For 10 crystals that contain bismuth, the table reports elastic constant C12, Young's modulus, elastic constant C44 and longitudinal speed of sound as obtained from calculations with PET-OMAD-S. These calculations were carried out in UPET.

```
crystal      structure  C12 (GPa)  Young's modulus (GPa)  C44 (GPa)  longitudinal speed of sound (km/s)
CoBi         NiAs type       86.9                    145         81                                 3.9
In2Pt8Bi        P4/mmm      157.9                    136         53                                 3.7
BiVO4           I4_1/a      116.2                    129         46                                 5.2
CsBiS2            R-3m       17.9                     57         27                                 3.5
AlGaBi2          P-4m2       20.3                     51         26                                 3.2
AlIn2Bi2P        I-4m2       23.0                     51         26                                 3.4
In2BiAs          I-42d       34.6                     47         25                                 3.2
GaBi       zinc blende       33.3                     40         22                                 2.8
Ga3InBi3P          R3m       33.8                     47         16                                 3.2
K4CdBi2           R-3m        6.0                     13          3                                 2.2
```

The data show a tendency for the Young's modulus and the elastic constant C44 to move together. A crystal with a higher Young's modulus mostly has a higher elastic constant C44. The trend does not hold for Ga3InBi3P relative to GaBi. The Young's modulus is higher for Ga3InBi3P (47 GPa) than for GaBi (40 GPa). The elastic constant C44 of Ga3InBi3P (16 GPa) is nonetheless lower than that of GaBi (22 GPa). Across the table, the elastic constant C44 is highest for CoBi and lowest for K4CdBi2. The two values are 81 GPa and 3 GPa.